Calculated gap between filled and empty levels, outward shift of the neighbours and maximum shift of a host atom for point defects in crystals that contain aluminium

This table holds gap between filled and empty levels, outward shift of the neighbours and maximum shift of a host atom of 10 point defects in crystals that contain aluminium, each computed with r2SCAN using VASP.

```
crystal     crystal structure                                                defect  gap between filled and empty levels (eV)  mean outward shift of neighbours (Å)  max. shift of a host atom (Å)
Y2ScAlO6                  R-3                          Sc vacancy, cell of 39 atoms                                      0.00                                  0.13                           0.40
AlGa3In4N8               P3m1            In vacancy (site 2 of 4), cell of 47 atoms                                      0.00                                  0.10                           0.14
AlGaIn2Sb4              P-4m2                   Al-on-Ga antisite, cell of 32 atoms                                      0.55                                  0.01                           0.01
AlGaInN3                 P3m1                   Al-on-Ga antisite, cell of 24 atoms                                      1.29                                 −0.05                           0.05
Al3GaO6                    R3             O vacancy (site 2 of 2), cell of 39 atoms                                      4.35                                 −0.07                           0.52
Sc5Al3N8                P-6m2     Al-on-Sc antisite (site 3 of 3), cell of 48 atoms                                      1.76                                 −0.12                           0.13
GaAlAs2                  P3m1            Ga vacancy (site 1 of 3), cell of 35 atoms                                      0.00                                 −0.20                           0.22
Al5InAs5P                  Cm            As vacancy (site 1 of 5), cell of 35 atoms                                      0.06                                 −0.20                           0.74
AlInAs2                   R3m  As vacancy (next to 1 Al and 3 In), cell of 27 atoms                                      0.00                                 −0.24                           0.50
Al2SbAs                   R3m  Al vacancy (next to 1 As and 3 Sb), cell of 27 atoms                                      0.00                                 −0.29                           0.36
```

Averaged over the 4 crystals that contain arsenic, the gap between filled and empty levels is 0.01 eV, against 1.32 eV for the remaining ones. No clear link between the maximum shift of a host atom and the gap between filled and empty levels is visible here.